The table lists the elastic constant C11 and shear modulus of 7 crystals that contain cadmium. All values were calculated with Stillinger-Weber in LAMMPS.

| crystal | structure | C11 (GPa) | shear modulus (GPa) |
|---|---|---|---|
| Zn2Cd2TeSe2S | R3m | 118.2 | 32 |
| ZnCd4TeS4 | I-4m2 | 113.7 | 30 |
| Zn3CdSe4 | P3m1 | 112.6 | 29 |
| Zn4CdTeSe4 | R3m | 125.3 | 29 |
| Cd5Te2S3 | I-4m2 | 84.4 | 28 |
| Zn2CdTe2Se | I-4m2 | 81.7 | 24 |
| Zn2CdTe3 | P6_3mc | 84.5 | 21 |

Crystals with a higher shear modulus mostly have a higher elastic constant C11 as well. There are exceptions. The trend does not hold for ZnCd4TeS4 and Zn4CdTeSe4. Shear modulus: 30 GPa for ZnCd4TeS4, 29 GPa for Zn4CdTeSe4. Elastic constant C11: 113.7 GPa for ZnCd4TeS4, 125.3 GPa for Zn4CdTeSe4. So ZnCd4TeS4 has the higher shear modulus, but its elastic constant C11 is lower. The highest shear modulus belongs to Zn2Cd2TeSe2S (32 GPa). The lowest shear modulus belongs to Zn2CdTe3 (21 GPa).